For 16 crystals of space group Fmmm that contain tungsten, lattice parameter b, lattice parameter a, density and bulk modulus were calculated with LAMMPS at the EAM level, and the results are collected below.

| crystal | b (Å) | a (Å) | density (g/cm³) | bulk modulus (GPa) |
|---|---|---|---|---|
| WMo6 | 4.4605 | 3.154 | 11.486 | 271.6 |
| Ti3W4 | 4.5628 | 3.164 | 12.566 | 188.0 |
| Ti2W5 | 4.5325 | 3.159 | 14.729 | 221.2 |
| Ta2WMo2 | 4.5373 | 3.203 | 14.797 | 245.4 |
| W4Mo3 | 4.4729 | 3.164 | 15.320 | 294.6 |
| AgW2 | 4.5588 | 3.148 | 15.635 | 202.6 |
| TiW4 | 4.5130 | 3.162 | 16.067 | 243.8 |
| AlW6 | 4.5001 | 3.153 | 16.535 | 223.7 |
| W5Mo2 | 4.4723 | 3.162 | 16.671 | 298.4 |
| TiW6 | 4.5010 | 3.163 | 16.969 | 260.5 |
| AgW4 | 4.5179 | 3.157 | 17.052 | 238.6 |
| Ta6W | 4.6367 | 3.271 | 17.075 | 206.0 |
| AgW6 | 4.5042 | 3.160 | 17.672 | 255.7 |
| W6Mo | 4.4748 | 3.164 | 17.949 | 304.7 |
| TaW4 | 4.5087 | 3.180 | 18.781 | 282.8 |
| TaW6 | 4.4990 | 3.176 | 18.918 | 290.2 |

Where the bulk modulus is higher, the lattice parameter b is usually smaller. Against this trend, Ta2WMo2 has a higher bulk modulus than AlW6 (245.4 GPa and 223.7 GPa), but its lattice parameter b of 4.5373 Å is larger than the 4.5001 Å of AlW6. Another exception concerns W6Mo and WMo6. With 304.7 GPa against 271.6 GPa, W6Mo has the higher bulk modulus of the two, but its lattice parameter b (4.4748 Å) is larger than that of WMo6 (4.4605 Å).